For 8 point defects in crystals that contain germanium we calculated the maximum shift of a host atom and outward shift of the neighbours with PBEsol, using GPAW 26.7.0. The results are collected in the table below.

| crystal | crystal structure | defect | max. shift of a host atom (Å) | mean outward shift of neighbours (Å) |
|---|---|---|---|---|
| GeSn | P3m1 | Sn vacancy (next to 4 Sn), cell of 31 atoms | 0.6 | −0.6 |
| SrGe2 | CdI2 type | Ge vacancy, cell of 26 atoms | 0.4 | −0.4 |
| GeTe | R3m | Ge-on-Te antisite, +1% biaxial strain in the (0001) plane, cell of 32 atoms | 0.3 | −0.2 |
| SiGe5N8 | F-43m | N vacancy (next to 4 Ge), cell of 27 atoms | 0.2 | 0.0 |
| Si2GeSn | R3m | Ge-on-Sn antisite, cell of 28 atoms | 0.1 | −0.1 |
| Li2Ag4GeSn | R-3m | Ag-on-Ge antisite, cell of 32 atoms | 0.1 | 0.1 |
| SiGe | P3m1 | Ge-on-Si antisite (site 2 of 4), cell of 32 atoms | 0.0 | 0.0 |
| SiGe3 | P3m1 | Si-on-Ge antisite (site 3 of 6), cell of 32 atoms | 0.0 | 0.0 |

Of the crystals listed, the Ag-on-Ge antisite in Li2Ag4GeSn has the largest outward shift of the neighbours (0.1 Å) and the Sn vacancy in GeSn has the smallest outward shift of the neighbours (−0.6 Å). The table shows an inverse tendency between outward shift of the neighbours and maximum shift of a host atom. A larger outward shift of the neighbours mostly comes with a smaller maximum shift of a host atom. A counterexample: the Ag-on-Ge antisite in Li2Ag4GeSn (outward shift of the neighbours 0.1 Å, maximum shift of a host atom 0.1 Å) and the Ge-on-Si antisite in SiGe (outward shift of the neighbours 0.0 Å, maximum shift of a host atom 0.0 Å). The outward shift of the neighbours of the Ag-on-Ge antisite in Li2Ag4GeSn is larger, yet its maximum shift of a host atom is larger.